For 19 bismuth-doped crystals we calculated the maximum gap near the Fermi level and change in volume per atom with PBEsol, using the unnamed code, and collected the results in the table below.

```
crystal       crystal structure                                                                 defect  max. gap near the Fermi level (eV)  change in volume (%)
GeO2                       Pbcn                                             Bi-doped, cell of 24 atoms                               0.928                  7.37
Ge2SnO6                      C2                                             Bi-doped, cell of 36 atoms                               1.395                  1.53
Zn2CdHgSe2S2                 Pm                                             Bi-doped, cell of 32 atoms                               0.774                  1.30
Si3Ge3N8                     Pm                                             Bi-doped, cell of 28 atoms                               1.200                  3.35
Ge3TeSeS                   P3m1                                             Bi-doped, cell of 24 atoms                               0.250                  2.55
Mg3ZnO4                    Cmmm                                             Bi-doped, cell of 48 atoms                               2.464                  5.21
Mg2SiGeN4                  P2_1                                             Bi-doped, cell of 32 atoms                               1.317                  3.98
Al2CuAsSe2                I-4m2                                             Bi-doped, cell of 30 atoms                               0.261                  2.27
MnHg2S3                   I-4m2                                             Bi-doped, cell of 24 atoms                               0.243                  2.43
SrTiO3                     Amm2                                             Bi-doped, cell of 30 atoms                               0.929                  6.37
Mg2Si2AsP3                   C2                                             Bi-doped, cell of 64 atoms                               0.971                  0.93
Ag3AsS4                  Pmn2_1                                             Bi-doped, cell of 32 atoms                               0.905                  2.61
ZnCdHg2Te4                  I-4                                             Bi-doped, cell of 32 atoms                               0.296                  2.54
CdSe                   wurtzite                                             Bi-doped, cell of 36 atoms                               0.821                  2.11
ScTaPb2O6                  Pmm2                                             Bi-doped, cell of 40 atoms                               2.395                 -0.30
Mg7ZnS8                    Cmmm                                             Bi-doped, cell of 48 atoms                               1.823                  2.57
In2Si2O7                   C2/m                                             Bi-doped, cell of 33 atoms                               2.925                  1.87
HfSiC2                   Cmc2_1  Bi-doped, +1.5% biaxial strain in the (10-10) plane, cell of 32 atoms                               0.442                  2.16
TlAgTe                     Pnma                                             Bi-doped, cell of 24 atoms                               0.238                  0.04
```

The largest change in volume per atom here is that of Bi-doped GeO2, 7.37 %, and the smallest is that of Bi-doped ScTaPb2O6, -0.30 %. Sorting by change in volume per atom does not put the crystals in any recognisable order of maximum gap near the Fermi level. A nearly equal change in volume per atom does not mean a similar maximum gap near the Fermi level. Bi-doped Ge3TeSeS has 2.55 % and 0.250 eV, Bi-doped Mg7ZnS8 has 2.57 % and 1.823 eV.